**Crystals of space group P-6m2 that contain gold, calculated bulk modulus, Poisson's ratio and elastic constant C13**

Calculated values (MACE-MPA-0, MACE) of the bulk modulus, Poisson's ratio and elastic constant C13 are tabulated for 10 crystals of space group P-6m2 that contain gold.

| crystal | bulk modulus (GPa) | Poisson's ratio | C13 (GPa) |
|---|---|---|---|
| AuPd2Sn | 83.0 | 0.41 | 104.93 |
| InAu6Sn | 94.6 | 0.45 | 89.56 |
| Th2Au3Pt | 111.2 | 0.46 | 80.47 |
| Th2AlAu3 | 100.7 | 0.35 | 75.75 |
| Zn3Au | 77.9 | 0.37 | 69.74 |
| Ag2AuSn | 65.8 | 0.41 | 55.21 |
| CuAu2Sn3 | 70.4 | 0.39 | 53.04 |
| AgAu2Sn3 | 63.2 | 0.41 | 46.01 |
| Mg2ZnCdAgAu | 65.4 | 0.37 | 33.43 |
| Sr2Au2AsP | 56.2 | 0.26 | 29.77 |

A higher bulk modulus tends to go with a higher elastic constant C13, though not in every case. Against the tendency, the elastic constant C13 of Th2Au3Pt is lower than that of AuPd2Sn (80.47 GPa against 104.93 GPa), although Th2Au3Pt has the higher bulk modulus (111.2 GPa against 83.0 GPa). Th2Au3Pt has the highest bulk modulus (111.2 GPa) and Sr2Au2AsP the lowest bulk modulus (56.2 GPa).